### Numerical experiment: minimum direct gap, electron affinity and ionisation energy of films that contain nitrogen

For each of 10 films that contain nitrogen, the minimum direct gap, electron affinity and ionisation energy were calculated with HSE06 in VASP 6.6.1 and entered in the table below.

```
crystal,crystal structure,film,minimum direct gap (eV),electron affinity (eV),ionisation energy (eV)
Ba3ZnN2O(110),P4/mmm,14.4 Å,1.285,1.54,2.829
Sr2NF(001),Fd-3m,13.2 Å,1.678,1.27,2.943
Mg3N2(11-20),R-3c,10.8 Å,1.362,1.93,3.292
ScGaN2(10-10),R-3m,5.4 Å,1.820,2.14,3.957
Mg2SbN3(100),Cmc2_1,15.4 Å,2.755,2.84,5.595
SiN2(110),Pa-3,4.7 Å,1.275,4.73,5.759
InAlN2(010),Pna2_1,6.6 Å,2.436,3.74,6.172
TaZn2N3(100),Cmc2_1,14.6 Å,3.684,2.75,6.185
SiGeN2O(010),Cc,5.6 Å,3.584,3.67,7.177
HC2N3(110),Cmc2_1,3.9 Å,4.182,3.20,7.220
```

The ionisation energy and the electron affinity broadly go together: crystals whose ionisation energy is higher mostly have a larger electron affinity. A departure from this is found for HC2N3(110) and SiN2(110). Although the ionisation energy of HC2N3(110) is higher (7.220 eV versus 5.759 eV), its electron affinity is smaller (3.20 eV versus 4.73 eV). The electron affinity ranges from 1.27 eV for Sr2NF(001) to 4.73 eV for SiN2(110).